**Computed minimum direct gaps across crystals that contain zinc**

The table lists the minimum direct gaps of 12 crystals that contain zinc, calculated with HSE06@PBE in GPAW. These calculations start from structures relaxed with another method, PBE. The mean atomic mass requires no calculation beyond the formula itself.

```
crystal     structure  minimum direct gap (eV)  mean atomic mass (u)
Zn6Te5S            Cm                    1.570                 88.53
Zn3CdTe2S2      P-4m2                    1.583                 78.48
ZnPbTe2          P3m1                    1.492                131.94
Na4Zn4AsP3      P-43m                    0.961                 43.44
MgZn3S4         P-43m                    3.364                 43.59
Ca3ZnF8          Cmmm                    7.376                 28.13
ZnSe           P6_3mc                    2.129                 72.18
MgZnO2          I-42d                    3.655                 30.42
CaZn2TeS2        Imm2                    1.613                 60.43
HfZn2GeO6          R3                    4.643                 47.79
Li2ZnSnS4       I-42m                    2.743                 40.78
Zn5Cd3O8           Pm                    1.667                 49.51
```

As a tendency, mean atomic mass and minimum direct gap move in opposite directions across these crystals. The tendency does not hold for ZnSe and Na4Zn4AsP3. With 72.18 u against 43.44 u, ZnSe leads in mean atomic mass, while its minimum direct gap of 2.129 eV is larger than the 0.961 eV of Na4Zn4AsP3. A further exception is HfZn2GeO6, which has a higher mean atomic mass than Li2ZnSnS4 (47.79 u against 40.78 u) but a larger minimum direct gap (4.643 eV against 2.743 eV). The largest minimum direct gap in the table belongs to Ca3ZnF8 (7.376 eV), the smallest to Na4Zn4AsP3 (0.961 eV). Averaged over the 4 crystals that contain tellurium, the minimum direct gap is 1.565 eV, compared with 3.317 eV for the rest.